### Calculated formation energy and mean nearest-neighbour distance for crystals of two elements

Entries: 12 crystals of two elements. Columns: formation energy and mean nearest-neighbour distance, as calculated with PW91 in SIESTA.

| crystal | structure | formation energy (eV/atom) | mean nearest-neighbour distance (Å) |
|---|---|---|---|
| YS | rock salt | −2.171 | 2.766 |
| NbP | NiAs type | −0.983 | 2.552 |
| Sc5Sn3 | P6_3/mcm | −0.690 | 2.935 |
| K3Bi | P6_3/mmc | −0.479 | 3.606 |
| MgAg | CsCl type | −0.277 | 2.879 |
| Mg3Bi2 | P-3m1 | −0.237 | 3.010 |
| CuPt | Cmmm | −0.101 | 2.616 |
| Cu3Au | Cu3Au type | −0.027 | 2.673 |
| W3Mo | P2/m | −0.003 | 2.751 |
| SnSb | P4/mmm | 0.036 | 3.104 |
| Sc2V | P-6m2 | 0.216 | 2.857 |
| AlP2 | P6/mmm | 0.351 | 2.565 |

The formation energy ranges from −2.171 eV/atom for YS to 0.351 eV/atom for AlP2. In this set, the formation energy does not follow the mean nearest-neighbour distance in any clear way. NbP (mean nearest-neighbour distance 2.552 Å, formation energy −0.983 eV/atom) and AlP2 (mean nearest-neighbour distance 2.565 Å, formation energy 0.351 eV/atom) match in mean nearest-neighbour distance but not in formation energy.